Each row gives maximum atomic spin moment, maximum zone-centre phonon frequency without LO shift and mean nearest-neighbour distance for one of 6 crystals that contain nickel. The values come from LDA calculations in CP2K 2026.2.

| crystal | structure | max. spin moment of an atom (μB) | max. phonon at Γ, no LO shift (cm⁻¹) | mean nearest-neighbour distance (Å) |
|---|---|---|---|---|
| MnNiSb | half-Heusler | 3.9 | 247.5 | 2.4994 |
| MnNi3 | Cu3Au type | 3.2 | 310.0 | 2.4534 |
| FeNiSb | half-Heusler | 3.0 | 245.3 | 2.4782 |
| FeNi | P4/mmm | 2.6 | 311.0 | 2.4432 |
| NiI2 | R-3m | 1.1 | 172.6 | 2.6713 |
| Al2CoNi | P4/mmm | 0.0 | 397.1 | 2.4251 |

The maximum zone-centre phonon frequency without LO shift ranges from 172.6 cm⁻¹ for NiI2 to 397.1 cm⁻¹ for Al2CoNi. A higher maximum zone-centre phonon frequency without LO shift tends to go with a smaller mean nearest-neighbour distance. This is a tendency, not a strict rule. MnNiSb and FeNiSb go against this tendency. MnNiSb has the higher maximum zone-centre phonon frequency without LO shift of the two (247.5 cm⁻¹ against 245.3 cm⁻¹). Yet its mean nearest-neighbour distance is larger: 2.4994 Å against 2.4782 Å.